## Volume per atom, Debye temperature and Poisson's ratio for a set of crystals of space group R3

Calculations with MACE-MPA-0 in MACE 0.3.16 give the volume per atom, Debye temperature and Poisson's ratio of the 18 crystals of space group R3 listed here.

```
crystal       volume per atom (Å³)  elastic Debye temperature (K)  Poisson's ratio
ScAlGa2O6                    10.12                            630           0.3014
Sc2Al3In3O12                 11.04                            587           0.2944
LiAlSn2O6                    10.93                            551           0.2745
LuYScAlO6                    12.11                            524           0.2923
Li4Ta3NbO12                  10.91                            508           0.2238
Ti3InO6                      11.28                            483           0.3494
LuY2ScO6                     13.73                            476           0.2929
Al4Ni3Pt                     13.01                            440           0.3050
Na3AsH6O7                    10.01                            440           0.2833
Ni3IrSi4                     11.85                            398           0.3567
Na3TaH6O7                    10.40                            365           0.2620
Hf2InCuO6                    12.78                            351           0.3422
Hf2FeCuO6                    11.95                            345           0.3659
HfTiCd2O6                    13.17                            342           0.3374
Pd3RuSi3Ge                   14.03                            331           0.2945
RbLiBi2O6                    14.94                            321           0.2282
Hf2ZnCdO6                    12.66                            297           0.3855
Pd4Se5S3                     19.39                            230           0.3557
```

Among these crystals, the volume per atom is largest for Pd4Se5S3 and smallest for Na3AsH6O7, at 19.39 Å³ and 10.01 Å³ respectively. Crystals with a higher Debye temperature tend to have a smaller volume per atom. One counterexample is LuYScAlO6, whose Debye temperature of 524 K is higher than that of Na3TaH6O7 (365 K), although its volume per atom, 12.11 Å³, is larger than the 10.40 Å³ of Na3TaH6O7. Likewise, the volume per atom of LuY2ScO6 is larger than that of Hf2FeCuO6 (13.73 Å³ and 11.95 Å³), even though LuY2ScO6 has a higher Debye temperature (476 K and 345 K). A mean volume per atom of 11.86 Å³ is found for the 14 crystals that contain oxygen, against 14.57 Å³ for all other entries.